# Calculated density of states near the Fermi level, density and volume per atom of crystals of space group Pmm2

I calculated the density of states near the Fermi level, density and volume per atom of 14 crystals of space group Pmm2 with PBE, using the unnamed plane-wave code, and put the results in the table below. The mean atomic mass in the table is taken from the formula and is not a calculation result.

\begin{tabular}{lrrrr}
\hline
crystal & DOS within 0.2 eV of the Fermi level (states/eV per atom) & mean atomic mass (u) & density (g/cm³) & volume per atom (Å³) \\
\hline
GeSnPbC & 0.4 & 102.6 & 6.980 & 24.416 \\
In2CuAg4Pd & 0.3 & 103.9 & 9.722 & 17.743 \\
ZrTi2VSi4 & 0.6 & 43.8 & 4.690 & 15.499 \\
ZrTiNb2Si4 & 0.5 & 54.7 & 5.607 & 16.188 \\
HfTi2TaSi4 & 0.6 & 70.9 & 7.428 & 15.858 \\
Nb2CN & 0.6 & 53.0 & 7.819 & 11.248 \\
Hf2TiVSi4 & 0.6 & 71.0 & 7.377 & 15.986 \\
ZrTiV2Si4 & 0.6 & 44.2 & 4.852 & 15.115 \\
ZrTaMo2Si4 & 0.6 & 72.1 & 7.500 & 15.952 \\
ZrHfMo2Si4 & 0.6 & 71.7 & 7.208 & 16.528 \\
SrCaNb2O6 & 0.3 & 41.0 & 5.106 & 13.318 \\
HfNb3Si4 & 0.5 & 71.2 & 7.216 & 16.384 \\
Ti3NiSi4 & 0.6 & 39.3 & 4.564 & 14.310 \\
AlAg6Sb & 0.3 & 99.5 & 8.895 & 18.575 \\
\hline
\end{tabular}

In general, the volume per atom and the mean atomic mass go up together here. Where the volume per atom is larger, the mean atomic mass tends to be higher too. It doesn't hold for every pair. For ZrTi2VSi4 I get a volume per atom of 15.499 Å³ and a mean atomic mass of 43.8 u, for Nb2CN a volume per atom of 11.248 Å³ and a mean atomic mass of 53.0 u, so ZrTi2VSi4 has the larger volume per atom but its mean atomic mass is lower. GeSnPbC has the largest volume per atom in the table at 24.416 Å³, and Nb2CN has the smallest volume per atom at 11.248 Å³. Keep in mind that PBE tends to overestimate volumes a little, which makes the densities slightly too low.